This table gives the mean nearest-neighbour distance and in-plane Young's modulus of 7 single layers that contain bromine. The figures were calculated, using LDA within CP2K 2026.2.

\begin{tabular}{lrr}
\hline
crystal & mean nearest-neighbour distance (Å) & in-plane Young's modulus (N/m) \\
\hline
YBrO & 2.49 & 120.31 \\
Ge2Sn2P2IBr & 2.58 & 67.79 \\
CdBr2 & 2.76 & 28.36 \\
BiBrO & 2.60 & 90.98 \\
ZnHgBr4 & 2.63 & 26.78 \\
ZnCdBr4 & 2.62 & 34.22 \\
SbBrO & 2.53 & 99.52 \\
\hline
\end{tabular}

The largest mean nearest-neighbour distance in the table belongs to CdBr2, at 2.76 Å, and the smallest to YBrO, at 2.49 Å. As a general trend, a crystal with a larger mean nearest-neighbour distance tends to have a lower in-plane Young's modulus. Compare CdBr2 with ZnHgBr4. The mean nearest-neighbour distance is 2.76 Å for CdBr2 and 2.63 Å for ZnHgBr4, so CdBr2 has the larger mean nearest-neighbour distance, but its in-plane Young's modulus is higher: 28.36 N/m against 26.78 N/m.